### Calculated lattice parameter a and maximum atomic spin moment of crystals of space group P4mm that contain platinum

I calculated the lattice parameter a and maximum atomic spin moment of 11 crystals of space group P4mm that contain platinum with PBEsol, running VASP 6.6.1, and set out the values in the table below.

```
crystal        a (Å)  max. spin moment of an atom (μB)
Mn2Ni3Pt3     3.7555                             3.472
MnFeNi3Pt3    3.7471                             3.413
Fe2Co3Pt3     3.7335                             2.886
FeNi4Pd2Pt    3.6888                             2.956
Co3Ni3Pt2     3.5987                             1.765
MnNi9PtRu     3.5480                             3.164
Al3CoPtRu     2.9873                             0.302
Fe3CoPt       2.7554                             2.978
Fe2Co3Cu2Pt7  2.6898                             2.864
FeCo2Ni2Pt3   2.6627                             2.699
Co3NiCu5Pt    2.5499                             1.661
```

No crystal in the table exceeds Mn2Ni3Pt3 in lattice parameter a (3.7555 Å), and none falls below Co3NiCu5Pt (2.5499 Å). There is a tendency, though not a strict one, for the maximum atomic spin moment to increase with the lattice parameter a. I note an exception in Fe2Co3Pt3 and MnNi9PtRu. Although Fe2Co3Pt3 has a larger lattice parameter a (3.7335 Å) than MnNi9PtRu (3.5480 Å), its maximum atomic spin moment of 2.886 μB is smaller than the 3.164 μB found for MnNi9PtRu.